Table of formation energies for crystals that contain phosphorus

Here are 15 crystals that contain phosphorus with their formation energies, calculated with PBEsol using GPAW. Only the mean atomic mass is not a result of the calculations, since it follows from the formula.

| crystal | mean atomic mass (u) | formation energy (eV/atom) |
|---|---|---|
| TaNbP2 (Fmm2) | 84.0 | -1.0638 |
| Al2AsP (Ima2) | 40.0 | -0.4974 |
| ZnP2 (P4_12_12) | 42.4 | -0.2454 |
| LuCuPI (P3m1) | 99.1 | -0.6176 |
| InAu2As2P (P3m1) | 114.9 | 0.1791 |
| MgRuP2 (R3m) | 46.8 | -0.0625 |
| Ga4PN3 (P-43m) | 44.0 | -0.2931 |
| Cd4AsPCl2 (Pm) | 78.3 | -0.3346 |
| Hg3P2 (P4_2/nmc) | 132.7 | 0.1853 |
| TaNb4P5 (Amm2) | 70.7 | -1.0874 |
| ZnP4 (P4_12_12) | 37.9 | -0.1131 |
| Na4Mn4As3P (P4mm) | 47.3 | -0.3710 |
| Al4In4Sb3AsP4 (Cm) | 70.7 | -0.2074 |
| V6PN2 (P-31m) | 40.5 | -0.7620 |
| Sr3SbP (Pmm2) | 83.1 | -0.8415 |

In terms of formation energy, the range runs from -1.0874 eV/atom for TaNb4P5 up to 0.1853 eV/atom for Hg3P2. I can't see any clear relation between the mean atomic mass and the formation energy in this table. Keep in mind that some of these crystals exist only on paper, and the calculations say nothing about whether each one can be made.